Using PET-OMat-S as implemented in UPET, the outward shift of the neighbours and maximum shift of a host atom of 10 point defects in crystals that contain vanadium were calculated. The results are shown below.

| crystal | crystal structure | defect | mean outward shift of neighbours (Å) | max. shift of a host atom (Å) |
|---|---|---|---|---|
| Li5VP2O9 | I4/mcm | Li-on-P antisite, cell of 34 atoms | 0.12 | 0.7 |
| HfTiV2O8 | Cmm2 | Ti-on-V antisite (site 1 of 2), cell of 24 atoms | 0.01 | 0.0 |
| Li6VCl8 | Fm-3m | Li vacancy, cell of 29 atoms | 0.08 | 0.1 |
| VMo3N4 | P-3m1 | Mo vacancy (site 1 of 2), cell of 31 atoms | 0.03 | 0.2 |
| VCoSb | half-Heusler | V vacancy, cell of 23 atoms | 0.13 | 0.1 |
| TiVGe4 | F222 | Ti vacancy, cell of 35 atoms | -0.06 | 0.1 |
| VW4Si7Ge3 | Cm | Si vacancy (site 4 of 7), cell of 29 atoms | 0.00 | 0.1 |
| HfTiVN3 | P3m1 | Ti-on-Hf antisite, cell of 24 atoms | -0.01 | 0.2 |
| TiVSi2Ge2 | F222 | Ge vacancy, cell of 35 atoms | -0.06 | 0.2 |
| ScV4N5 | P4/mmm | N vacancy (4-fold site), cell of 29 atoms | -0.06 | 0.1 |

For the 3 crystals in the table that contain germanium, the mean outward shift of the neighbours comes to -0.04 Å. The remaining crystals have a mean of 0.04 Å. No clear connection between the maximum shift of a host atom and the outward shift of the neighbours can be seen among these crystals.